Using VASP and r2SCAN+rVV10, I worked out the band gap and mean nearest-neighbour distance of 17 single layers. The results are gathered in the table.

| crystal | band gap (eV) | mean nearest-neighbour distance (Å) |
|---|---|---|
| CdI2 | 2.9 | 3.0015 |
| ZrS2 | 1.5 | 2.5666 |
| Ge4TeSe3 | 1.3 | 2.5508 |
| BP | 1.1 | 1.8469 |
| BAs | 1.0 | 1.9439 |
| ScGe2SbS5 | 0.9 | 2.6269 |
| Sb4Se3S3 | 0.8 | 2.7365 |
| Sc2SnSe4 | 0.6 | 2.6709 |
| ZrI2 | 0.5 | 2.9380 |
| BSb | 0.4 | 2.1465 |
| GaBi2SbTe6 | 0.4 | 2.9055 |
| MoPI | 0.0 | 2.5579 |
| TaSe2 | 0.0 | 2.5980 |
| ZrCl | 0.0 | 2.6352 |
| ReWSeS3 | 0.0 | 2.4074 |
| TaS2 | 0.0 | 2.4693 |
| C | 0.0 | 1.4189 |

Of all the crystals in the table, CdI2 has the largest mean nearest-neighbour distance, 3.0015 Å. The smallest mean nearest-neighbour distance, 1.4189 Å, belongs to C. In this table I find no clear connection between the mean nearest-neighbour distance and the band gap. I find Ge4TeSe3 and TaSe2 close in mean nearest-neighbour distance (2.5508 Å and 2.5980 Å) but well apart in band gap (1.3 eV and 0.0 eV).